This table holds the lattice parameter a and density that I calculated for 6 crystals of space group P6_3/mmc that contain tellurium. The calculations were done with rev-vdW-DF2 in CP2K.

| crystal | a (Å) | density (g/cm³) |
|---|---|---|
| WTe2 | 3.584 | 9.2 |
| MoTe2 | 3.585 | 7.3 |
| KAuTe | 4.777 | 6.4 |
| InTe | 4.370 | 5.4 |
| KCuTe | 4.504 | 4.4 |
| KLiTe | 4.744 | 3.2 |

As a rule, the lattice parameter a is smaller where the density is higher, though not in every case. KAuTe and KCuTe are an exception. KAuTe has the higher density (6.4 g/cm³ against 4.4 g/cm³). Yet its lattice parameter a is larger, at 4.777 Å against 4.504 Å. I separated the 3 crystals that contain potassium from the rest. Their mean lattice parameter a is 4.675 Å, that of the rest 3.846 Å.